### Minimum direct gaps of crystals of three elements

For 8 crystals of three elements, the minimum direct gaps given here were computed at the GLLB-SC level using GPAW. All calculations start from structures relaxed with PBEsol. The mean atomic mass is not a calculated result but follows directly from the chemical formula.

\begin{tabular}{lrrr}
\hline
crystal & structure & mean atomic mass (u) & minimum direct gap (eV) \\
\hline
ZnCd3S4 & P3m1 & 66.36 & 2.6 \\
NaTaO3 & R3c & 50.39 & 5.2 \\
ScTlSe2 & R-3m & 101.82 & 2.0 \\
KZnAs & P6\_3/mmc & 59.80 & 1.2 \\
MgZnO2 & I4\_1/amd & 30.42 & 4.9 \\
CuAgS & Cmcm & 67.83 & 0.9 \\
GaAgO2 & P6\_3/mmc & 52.40 & 2.9 \\
ZrHfS4 & P-4m2 & 66.33 & 1.9 \\
\hline
\end{tabular}

The minimum direct gaps range from 0.9 eV for CuAgS to 5.2 eV for NaTaO3. The minimum direct gaps and mean atomic masses broadly run against each other: where the minimum direct gap is larger, the mean atomic mass is mostly lower. The trend does not hold for ZnCd3S4 and KZnAs. Although the minimum direct gap of ZnCd3S4 is larger (2.6 eV compared with 1.2 eV), its mean atomic mass of 66.36 u is higher than the 59.80 u of KZnAs. Of the crystals in the table, 3 contain oxygen. Their mean minimum direct gap is 4.3 eV, while that of the rest is 1.7 eV.